The table lists minimum direct gaps for 7 crystals of space group R3m, calculated with G0W0@PBE in VASP. The geometries of the crystals come from an earlier relaxation with r2SCAN+D3(BJ). The mean atomic mass is not a result of the calculations, but follows directly from the chemical formula.

| crystal | minimum direct gap (eV) | mean atomic mass (u) |
|---|---|---|
| MgZnBrN | 2.259 | 45.90 |
| GaSe | 1.959 | 74.35 |
| GaTe | 1.518 | 98.66 |
| Ga2TeSe | 1.121 | 86.50 |
| BiSbS3 | 0.884 | 85.38 |
| InSbSe3 | 0.833 | 94.70 |
| BiSbTe3 | 0.531 | 142.71 |

Crystals with a larger minimum direct gap tend to have a lower mean atomic mass, though not in every case. A departure from this pattern is seen for GaTe and BiSbS3. Their minimum direct gaps are 1.518 eV and 0.884 eV, so GaTe has the larger minimum direct gap, but the mean atomic masses are 98.66 u and 85.38 u, so the mean atomic mass of GaTe is higher. Among these crystals, MgZnBrN has the largest minimum direct gap, 2.259 eV, and BiSbTe3 has the smallest, 0.531 eV.